### Table: density of states near the Fermi level and work function for films with (001) faces

The table below lists the density of states near the Fermi level and work function of 9 films with (001) faces, which I calculated with r2SCAN in the unnamed plane-wave code.

| crystal | crystal structure | film | DOS within 0.2 eV of the Fermi level (states/eV per atom) | work function (eV) |
|---|---|---|---|---|
| TiSi(001) | Pnma | 12.4 Å | 0.727 | 4.1 |
| Ti2AlO5(001) | Cmcm | 4.8 Å | 0.561 | 3.4 |
| HfTa2C3(001) | Immm | 4.8 Å | 0.572 | 4.2 |
| ThGe2(001) | Cmcm | 7.9 Å | 0.402 | 3.7 |
| ScC(001) | rock salt | 9.3 Å | 0.772 | 4.2 |
| Si2C(001) | Fd-3m | 6.1 Å | 0.337 | 3.8 |
| Ta2NbSi2Ge4(001) | C222 | 13.4 Å | 0.648 | 4.4 |
| In2Ni3Bi2(001) | C2/m | 10.5 Å | 0.458 | 3.9 |
| ZrAlCu(001) | – | 11 Å, Al at the surface | 0.434 | 4.1 |

At one end of the range in density of states near the Fermi level stands ScC(001) with 0.772 states/eV per atom, at the other Si2C(001) with 0.337 states/eV per atom. Where the work function is larger, the density of states near the Fermi level is mostly higher as well. Not every pair fits. For HfTa2C3(001) and TiSi(001) the work function is 4.2 eV and 4.1 eV, the density of states near the Fermi level 0.572 states/eV per atom and 0.727 states/eV per atom, so HfTa2C3(001) has the lower density of states near the Fermi level in spite of its larger work function. Another exception I want to point out is Si2C(001) against Ti2AlO5(001): Si2C(001) has the larger work function (3.8 eV versus 3.4 eV), but its density of states near the Fermi level of 0.337 states/eV per atom is lower than the 0.561 states/eV per atom of Ti2AlO5(001).